The table below lists the maximum atomic spin moment, maximum shift of a host atom and outward shift of the neighbours of 10 indium vacancies. All values were calculated with r2SCAN in the unnamed code.

| crystal | crystal structure | defect | max. spin moment of an atom (μB) | max. shift of a host atom (Å) | mean outward shift of neighbours (Å) |
|---|---|---|---|---|---|
| In2O3 | Pbca | In vacancy (site 1 of 2), cell of 39 atoms | 0.78 | 0.41 | 0.191 |
| InN | wurtzite | In vacancy, cell of 35 atoms | 0.64 | 0.29 | 0.227 |
| GaInO3 | R-3 | In vacancy, cell of 39 atoms | 0.63 | 0.21 | 0.120 |
| Ga3InO6 | R3 | In vacancy, cell of 39 atoms | 0.62 | 0.31 | 0.106 |
| GaInN2 | P-4m2 | In vacancy, −0.5% biaxial strain in the (001) plane, cell of 31 atoms | 0.52 | 0.14 | 0.118 |
| GaIn3N4 | P-43m | In vacancy, cell of 31 atoms | 0.52 | 0.19 | 0.183 |
| AlInP2 | P3m1 | In vacancy (site 1 of 2), cell of 31 atoms | 0.38 | 0.26 | -0.163 |
| AlIn2Cu3O6 | C2/m | In vacancy, cell of 35 atoms | 0.29 | 0.27 | 0.176 |
| GaInS2 | – | In vacancy, sheet, cell of 35 atoms | 0.22 | 1.77 | -0.401 |
| Ga2InP3 | I-4m2 | In vacancy, cell of 29 atoms | 0.12 | 0.34 | -0.283 |

Among these crystals, the In vacancy in Ga2InP3 had the smallest maximum atomic spin moment (0.12 μB) and the In vacancy in In2O3 the largest (0.78 μB). The maximum atomic spin moment and the outward shift of the neighbours tended to rise together: where the maximum atomic spin moment was larger, the outward shift of the neighbours was usually larger as well.

This did not hold for the In vacancy in Ga3InO6 and the In vacancy in AlIn2Cu3O6. The maximum atomic spin moment of the In vacancy in Ga3InO6, 0.62 μB, exceeded that of the In vacancy in AlIn2Cu3O6, 0.29 μB, but the outward shift of the neighbours of the In vacancy in Ga3InO6 was smaller, at 0.106 Å against 0.176 Å. Another exception involved the In vacancy in GaInO3 and the In vacancy in GaIn3N4. Although the In vacancy in GaInO3 had the larger maximum atomic spin moment, at 0.63 μB against 0.52 μB for the In vacancy in GaIn3N4, its outward shift of the neighbours of 0.120 Å was smaller than the 0.183 Å found for the In vacancy in GaIn3N4.